Calculation of surface energy and mean nearest-neighbour distance for films with (010) faces

In the table, calculated values of the surface energy and mean nearest-neighbour distance are given for 9 films with (010) faces. The calculations were performed with LAMMPS at the rigid-ion Morse level.

```
crystal        crystal structure    film  surface energy (J/m²)  mean nearest-neighbour distance (Å)
MgZnO2(010)               Pmc2_1  11.2 Å                    1.2                                1.945
Ca2SnO4(010)                Pbam   9.7 Å                    1.5                                2.111
MgZn2O3(010)              Cmc2_1  17.0 Å                    1.2                                1.946
SiGeO4(010)               Pmn2_1   8.7 Å                    2.1                                1.769
Mg4ZnO5(010)                Immm   6.3 Å                    1.1                                2.104
TiO2(010)                   Pbca   9.3 Å                    2.0                                1.844
TiSiO4(010)               Pmn2_1   9.0 Å                    1.9                                1.784
Mg3Zn2O5(010)               Immm   6.4 Å                    1.1                                2.095
Sr3Ca2O5(010)               C2/m   5.2 Å                    1.2                                2.419
```

A mean surface energy of 1.1 J/m² is obtained for the 4 crystals that contain zinc, compared with 1.7 J/m² for the rest. A larger mean nearest-neighbour distance is, in most cases, accompanied by a lower surface energy. Not every pair fits. For Sr3Ca2O5(010) the mean nearest-neighbour distance is 2.419 Å and the surface energy is 1.2 J/m². For Mg3Zn2O5(010) they are 2.095 Å and 1.1 J/m². The surface energy of Sr3Ca2O5(010) is higher, although its mean nearest-neighbour distance is larger. An exception is likewise recorded for Ca2SnO4(010) relative to MgZnO2(010). The larger mean nearest-neighbour distance belongs to Ca2SnO4(010), at 2.111 Å against 1.945 Å, yet a surface energy of 1.5 J/m² is obtained for Ca2SnO4(010), which is higher than the 1.2 J/m² of MgZnO2(010).